## Calculated maximum atomic spin moments, crystals that contain manganese

For 11 crystals that contain manganese, the maximum atomic spin moments were calculated with v2-sregTM using VASP. The results are tabulated below. The calculations started from structures already relaxed with PBEsol. The column for mean atomic mass came from the chemical formula alone, not from any calculation.

```
crystal,structure,max. spin moment of an atom (μB),mean atomic mass (u)
MnCoRhGe,F-43m,3.351,72.4
Mn2SiGe,P2_1,1.149,52.6
MnAlCo2,Heusler,2.594,49.9
MnFeB,P4/mbm,1.471,40.5
TiMnCo4Sn2,P4/nmm,3.284,72.0
MnIn2AgS4,I-42m,3.946,65.1
MnIn2AgSe4,I-42m,4.034,88.5
TiMnCo4Pb2,P4/nmm,3.368,94.1
MnPtGe,P6_3/mmc,3.467,107.5
MnIn2AgSe2S2,Fmm2,4.019,76.8
MnCoGe,P6_3/mmc,2.692,62.2
```

The maximum atomic spin moment was largest for MnIn2AgSe4 (4.034 μB) and smallest for Mn2SiGe (1.149 μB). In most cases, a crystal with a larger maximum atomic spin moment also showed a higher mean atomic mass.

Against this tendency, the mean atomic mass of MnIn2AgS4 (65.1 u) was lower than that of MnCoRhGe (72.4 u), even though MnIn2AgS4 had the larger maximum atomic spin moment (3.946 μB against 3.351 μB). For MnIn2AgSe4 and MnPtGe the tendency did not hold either. The maximum atomic spin moment was 4.034 μB for MnIn2AgSe4 and 3.467 μB for MnPtGe, so the maximum atomic spin moment of MnIn2AgSe4 was larger. The mean atomic mass was 88.5 u for MnIn2AgSe4 and 107.5 u for MnPtGe, so the mean atomic mass of MnIn2AgSe4 was lower. Averaged over the 3 crystals that contain indium, the maximum atomic spin moment was 4.000 μB, against 2.672 μB for the rest.